# Table of films with (001) faces with surface energy and ionisation energy

What follows is a table of 13 films with (001) faces. The surface energy and ionisation energy in it were calculated at the r2SCAN level with the unnamed code.

| crystal | crystal structure | film | surface energy (J/m²) | ionisation energy (eV) |
|---|---|---|---|---|
| MgTaNbO6(001) | P-42_1m | 9.2 Å | 2.155 | 7.9 |
| AgIO4(001) | I4_1/a | 5.8 Å | 0.271 | 7.3 |
| TaGaO4(001) | P2/c | 12.4 Å | 1.605 | 7.2 |
| Al2Ga2GeO8(001) | C2/m | 15.2 Å | 1.608 | 7.0 |
| ZnGeO3(001) | Pnma | 5.0 Å | 1.269 | 6.9 |
| ZrO2(001) | Pnma | 9.7 Å | 0.857 | 6.4 |
| CaC2(001) | I4/mmm | 12.7 Å | 0.711 | 6.3 |
| RbF(001) | rock salt | 5.7 Å | 0.187 | 6.0 |
| HfSe2(001) | P2_1/c | 9.9 Å | 0.674 | 5.5 |
| GeN2(001) | Pa-3 | 11.7 Å | 1.891 | 5.2 |
| PbS(001) | rock salt | 9.0 Å | 0.301 | 4.6 |
| ScN(001) | rock salt | 11.2 Å | 1.365 | 3.7 |
| Li4HN(001) | I4_1/a | 7.4 Å | 0.866 | 2.4 |

Ionisation energy and surface energy don't seem to be connected in any obvious way here. Compare AgIO4(001) and TaGaO4(001). Their ionisation energy is almost equal, 7.3 eV and 7.2 eV, while the surface energy is 0.271 J/m² for AgIO4(001) and 1.605 J/m² for TaGaO4(001).